# Minimum direct gap and effective electron mass in a set of crystals of three elements

Using GPAW with r2SCAN, the minimum direct gap and effective electron mass of 12 crystals of three elements were calculated, and they are listed in the following table. All structures used here had first been relaxed with PBEsol. The mean atomic mass was not calculated with the method above. It follows from the chemical formula.

\begin{tabular}{lrrrr}
\hline
crystal & structure & mean atomic mass (u) & minimum direct gap (eV) & electron mass (mₑ) \\
\hline
HfWO5 & Pmc2\_1 & 63.2 & 0.99 & 1.86 \\
TiWO5 & Pmc2\_1 & 44.5 & 1.14 & 1.00 \\
CuRhO2 & R-3m & 49.6 & 1.46 & 0.56 \\
Ga2InP3 & I-4m2 & 57.9 & 1.70 & 0.15 \\
MgCdTe2 & P3m1 & 98.0 & 1.91 & 0.15 \\
LaH2F & P6/mmm & 40.0 & 2.82 & 1.52 \\
AlGa2N3 & P3m1 & 34.7 & 2.97 & 0.22 \\
NaNO2 & Imm2 & 17.2 & 3.04 & 2.78 \\
K2MgH4 & I4/mmm & 15.2 & 4.44 & 0.47 \\
Li2GeO3 & Cmc2\_1 & 22.4 & 4.48 & 0.53 \\
SrHfO3 & cubic perovskite & 62.8 & 4.66 & 0.48 \\
Al2GaN3 & P-3m1 & 27.6 & 4.75 & 0.36 \\
\hline
\end{tabular}

Grouping the crystals shows that the 3 which contain gallium reach a mean effective electron mass of 0.24 mₑ, against 1.04 mₑ for the others. Comparing the minimum direct gap with the effective electron mass across the table reveals no clear pattern.